**Table of band gap and elastic constant C12 across crystals that contain chlorine**

The following table gives calculated band gap and elastic constant C12 for 12 crystals that contain chlorine. The calculations used PBEsol and were carried out in VASP 6.6.1.

```
crystal      structure  band gap (eV)  C12 (GPa)
Cs5Br4Cl          I4/m           4.36       7.79
Cs2AlInCl6       Fm-3m           2.65      11.08
CsLaCl4           R-3m           4.29      21.33
SrHCl           P4/nmm           3.75      23.17
Ca2AsCl           R-3m           1.21      24.68
Ca2PCl            R-3m           1.33      25.22
Na2ScH4ClO4     P4/nmm           4.47      25.94
Ca2BrCl3         P-6m2           4.03      29.51
Ca2NCl            R-3m           2.24      37.98
Ti2NCl           P-3m1           0.00      41.58
Pd2NCl           P-4m2           0.00      57.42
MgZr2P3Cl       P4/mmm           0.00      96.69
```

The elastic constant C12 spans a range from 7.79 GPa for Cs5Br4Cl up to 96.69 GPa for MgZr2P3Cl. The table shows an inverse tendency between band gap and elastic constant C12. A larger band gap mostly comes with a lower elastic constant C12. A counterexample: Na2ScH4ClO4 (band gap 4.47 eV, elastic constant C12 25.94 GPa) and Cs2AlInCl6 (band gap 2.65 eV, elastic constant C12 11.08 GPa). The band gap of Na2ScH4ClO4 is larger, yet its elastic constant C12 is higher. Ca2BrCl3 and Ca2AsCl are a further exception. The band gap is larger for Ca2BrCl3 (4.03 eV) than for Ca2AsCl (1.21 eV), but the elastic constant C12 does not follow, since 29.51 GPa for Ca2BrCl3 is higher than 24.68 GPa for Ca2AsCl. A clean group trend appears in Ca2NCl 37.98 GPa, Ca2PCl 25.22 GPa, Ca2AsCl 24.68 GPa: as one element moves down its group, the elastic constant C12 falls step by step. For the 3 crystals that contain caesium, the mean elastic constant C12 comes to 13.40 GPa. For all others it comes to 40.24 GPa.